## Table of electron affinity, ionisation energy and band gap for single layers

This table holds the electron affinity, ionisation energy and band gap that I calculated for 17 single layers. The calculations were done with SCAN in GPAW. Before these calculations, I had relaxed the crystal structures with PBEsol.

```
crystal      electron affinity (eV)  ionisation energy (eV)  band gap (eV)
Sb2As2Te3S3                     4.6                     4.9           0.34
Sc2Sb2Te3S3                     4.2                     5.2           1.03
WMoSe4                          3.8                     5.4           1.64
GeP                             4.0                     5.8           1.87
SnSe2                           5.2                     6.3           1.04
SbI3                            3.9                     6.3           2.39
BiSbI6                          3.9                     6.4           2.51
GaIn2S3                         4.1                     6.6           2.55
HfTiSe2S2                       5.7                     6.6           0.91
ZrHfS4                          5.3                     6.7           1.42
InS                             4.4                     6.7           2.29
BiI3                            3.9                     6.7           2.78
TiSn2S6                         5.8                     6.7           0.89
ZrSnS4                          6.3                     6.9           0.60
CrCl3                           4.4                     7.5           3.10
SnSeO4                          4.4                     8.2           3.76
SnSO4                           3.6                     8.3           4.77
```

The largest value of electron affinity in this set, 6.3 eV, is that of ZrSnS4. The smallest, 3.6 eV, is that of SnSO4. In most cases a larger electron affinity goes along with a smaller band gap. This does not hold for SnSeO4 and WMoSe4. Although SnSeO4 has the larger electron affinity (4.4 eV against 3.8 eV), its band gap of 3.76 eV is larger than that of WMoSe4, 1.64 eV.